## Elastic constant C33, longitudinal speed of sound and estimated Vickers hardness for crystals that contain aluminium

These are my PBEsol results from the unnamed code for 9 crystals that contain aluminium, listing the elastic constant C33, longitudinal speed of sound and estimated Vickers hardness of each.

| crystal | C33 (GPa) | longitudinal speed of sound (km/s) | estimated Vickers hardness (GPa) |
|---|---|---|---|
| Al2AsP (P-4m2) | 117 | 6.7 | 6.4 |
| AlIn5N6 (P31m) | 249 | 5.9 | 9.4 |
| Al3GaIn2P6 (P3m1) | 162 | 6.1 | 6.1 |
| AlInAs2 (I-42d) | 93 | 4.7 | 5.0 |
| AlIn3N4 (R3m) | 293 | 6.0 | 9.1 |
| AlGaPN (R3m) | 255 | 7.1 | 8.9 |
| Al2Ga4Sb3As3 (P3m1) | 119 | 4.6 | 5.1 |
| Al3GaIn2Sb6 (P3m1) | 101 | 4.1 | 3.8 |
| AlGa5N6 (R3) | 382 | 7.7 | 16.4 |

I get the highest estimated Vickers hardness for AlGa5N6, 16.4 GPa, and the lowest estimated Vickers hardness for Al3GaIn2Sb6, 3.8 GPa. In general, the elastic constant C33 and the estimated Vickers hardness go up together here. Where the elastic constant C33 is higher, the estimated Vickers hardness tends to be higher too. One case that doesn't fit is Al3GaIn2P6 compared with Al2AsP. The elastic constant C33 of Al3GaIn2P6 is 162 GPa and that of Al2AsP is 117 GPa, but the estimated Vickers hardness of Al3GaIn2P6 (6.1 GPa) is lower than the 6.4 GPa of Al2AsP. The 4 crystals that contain nitrogen have a mean estimated Vickers hardness of 10.9 GPa, the others one of 5.3 GPa.